# Density of states near the Fermi level and distance to the site's neighbours of zirconium-doped crystals

For 9 zirconium-doped crystals, density of states near the Fermi level and distance to the site's neighbours were computed. The method was PBE, and the program was VASP. The table shows the results.

```
crystal	crystal structure	defect	DOS within 0.4 eV of the Fermi level (states/eV per atom)	mean distance to neighbours (Å)
TiTaCN	P4/mmm	Zr-doped, cell of 32 atoms	0.356	2.2532
ScTiN2	Pmmn	Zr-doped, cell of 32 atoms	0.295	2.2164
TiCo6W	P4/mmm	Zr-doped, cell of 32 atoms	1.085	2.6033
Y5Ir3	P4/ncc	Zr-doped, cell of 32 atoms	0.703	3.0844
HfTiC2	R-3m	Zr-doped, cell of 28 atoms	0.162	2.2828
HfNb3C4	R-3m	Zr-doped, cell of 32 atoms	0.336	2.3110
Sc3Ta3Cd2	P-4m2	Zr-doped, cell of 32 atoms	0.943	3.0465
HfTaNbC3	P3m1	Zr-doped, cell of 24 atoms	0.282	2.3010
Hf3N2	R-3m	Zr-doped, cell of 35 atoms	0.372	2.3191
```

Sorted by density of states near the Fermi level, the crystals show a mostly rising distance to the site's neighbours. A crystal with a higher density of states near the Fermi level usually has a larger distance to the site's neighbours. Compare Zr-doped TiTaCN and Zr-doped HfTaNbC3. For Zr-doped TiTaCN, the density of states near the Fermi level is 0.356 states/eV per atom, for Zr-doped HfTaNbC3 it is 0.282 states/eV per atom. So the density of states near the Fermi level of Zr-doped TiTaCN is higher. But the distance to the site's neighbours of Zr-doped TiTaCN, 2.2532 Å, is smaller than that of Zr-doped HfTaNbC3, 2.3010 Å. Zr-doped ScTiN2 and Zr-doped HfTiC2 form a further exception. Zr-doped ScTiN2 has the higher density of states near the Fermi level (0.295 states/eV per atom, with 0.162 states/eV per atom for Zr-doped HfTiC2). Its distance to the site's neighbours is nevertheless smaller (2.2164 Å, with 2.2828 Å for Zr-doped HfTiC2). Zr-doped TiCo6W has the highest density of states near the Fermi level in the table, 1.085 states/eV per atom. The lowest density of states near the Fermi level belongs to Zr-doped HfTiC2, with 0.162 states/eV per atom. 4 crystals contain carbon. Their mean density of states near the Fermi level is 0.284 states/eV per atom. For the others it is 0.680 states/eV per atom.